The minimum direct gap and formation energy of 8 crystals that contain hafnium were calculated with r2SCAN+D3(BJ), using GPAW 26.7.0, and are given in the table. The mean atomic mass is fixed by the formula and is not a result of the runs.

| crystal | minimum direct gap (eV) | mean atomic mass (u) | formation energy (eV/atom) |
|---|---|---|---|
| Hf2TiSe6 (C2/m) | 0.26 | 97.6 | −1.46 |
| Zr2HfTiSe8 (P2/m) | 0.42 | 86.7 | −1.50 |
| Hf2TeSeS2 (Pm) | 0.42 | 104.6 | −1.58 |
| ZrHf2TiSe8 (P2) | 0.54 | 94.0 | −1.49 |
| HfSn3Se8 (P-3m1) | 0.58 | 97.2 | −0.68 |
| ZrHfSe3S (Cm) | 0.79 | 89.8 | −1.65 |
| ZrHf2Se3S3 (P3m1) | 1.32 | 86.8 | −1.73 |
| ZrHf2TiBr4N4 (Fmm2) | 1.76 | 72.6 | −1.92 |

A higher formation energy generally goes with a smaller minimum direct gap here, though not in every case. HfSn3Se8 and Zr2HfTiSe8 go against this: HfSn3Se8 has the higher formation energy (−0.68 eV/atom against −1.50 eV/atom) but the larger minimum direct gap (0.58 eV against 0.42 eV). Formation energy averages −1.66 eV/atom over the 5 crystals that contain zirconium and −1.24 eV/atom over the remaining ones.